The outward shift of the neighbours and defect formation energy of point defects in crystals that contain platinum

The table below lists the outward shift of the neighbours and defect formation energy of 10 point defects in crystals that contain platinum. All values were calculated with MACE-MPA-0 using MACE 0.3.16.

| crystal | crystal structure | defect | mean outward shift of neighbours (Å) | defect formation energy (eV) |
|---|---|---|---|---|
| CuPt | R-3m | Cu vacancy, cell of 31 atoms | 0.0 | 1.067 |
| Pt3Bi2S2 | I2_13 | Bi vacancy, cell of 27 atoms | 0.3 | 1.243 |
| GaCu6Pt | P4/mmm | Pt vacancy, cell of 31 atoms | -0.1 | 1.681 |
| CaPtO3 | Cmcm | Ca-on-Pt antisite, cell of 30 atoms | 0.2 | -3.387 |
| FeHgPt2 | P4/mmm | Hg vacancy, cell of 31 atoms | -0.1 | -0.165 |
| In2Pt | antifluorite | In vacancy, cell of 23 atoms | 0.1 | 1.813 |
| YGa3Pt | I-4m2 | Pt vacancy, cell of 24 atoms | -0.2 | 1.822 |
| AlInPt | I-4m2 | Pt-on-In antisite, +3.6% biaxial strain in the (001) plane, cell of 24 atoms | -0.1 | 0.551 |
| Pt4Os | R-3m | Os vacancy, cell of 34 atoms | 0.0 | 1.134 |
| PtS2 | – | S-on-Pt antisite, sheet, cell of 36 atoms | 0.0 | 2.465 |

Within this set of crystals, the defect formation energy shows no evident dependence on the outward shift of the neighbours. The values of the outward shift of the neighbours extend from -0.2 Å, obtained for the Pt vacancy in YGa3Pt, up to 0.3 Å, obtained for the Bi vacancy in Pt3Bi2S2.

Only neutral defects are considered, and the atoms added or removed are exchanged with the pure elements.